For 14 crystals that contain silicon I calculated formation energy, mean nearest-neighbour distance and density with AM05. The runs were done in SIESTA 5.4.2, and the results are in the table. Unlike the other columns, mean atomic mass follows from the formula and was not calculated.

\begin{tabular}{lrrrr}
\hline
crystal & formation energy (eV/atom) & mean nearest-neighbour distance (Å) & mean atomic mass (u) & density (g/cm³) \\
\hline
Zr2SiGeO8 (I-4) & -2.831 & 1.8000 & 34.3 & 5.60 \\
ZrSiGe2O8 (Pmmm) & -2.151 & 1.8912 & 32.7 & 5.34 \\
Si2GeSnO8 (Cmm2) & -1.999 & 1.8256 & 31.3 & 5.51 \\
SiO2 (fluorite) & -1.731 & 1.9695 & 20.0 & 4.24 \\
Zr3SiGe2N8 (Pm) & -0.955 & 1.8889 & 39.9 & 4.60 \\
ZrTaSi (Pnma) & -0.809 & 2.6412 & 100.1 & 9.49 \\
HfMoSi (Pnma) & -0.774 & 2.5652 & 100.8 & 10.36 \\
TiTaSi2Ge2 (F222) & -0.510 & 2.5818 & 71.7 & 8.04 \\
VSiGe (Fdd2) & -0.386 & 2.5086 & 50.6 & 6.30 \\
NbMoSiC (P3m1) & -0.281 & 2.2913 & 57.2 & 7.36 \\
SiGe3 (P-4m2) & 0.014 & 2.4394 & 61.5 & 4.51 \\
Si14GeC (P-42m) & 0.084 & 2.2305 & 29.9 & 2.63 \\
WSiC2 (P3m1) & 0.232 & 1.9274 & 59.0 & 8.53 \\
Si4C3 (R-3m) & 0.435 & 1.8867 & 21.2 & 3.22 \\
\hline
\end{tabular}

Mean atomic mass tends to follow mean nearest-neighbour distance: the entries with a larger mean nearest-neighbour distance mostly show a higher mean atomic mass. SiO2 goes against this: its mean nearest-neighbour distance is larger than that of Zr2SiGeO8 (1.9695 Å against 1.8000 Å), yet its mean atomic mass is lower (20.0 u against 34.3 u).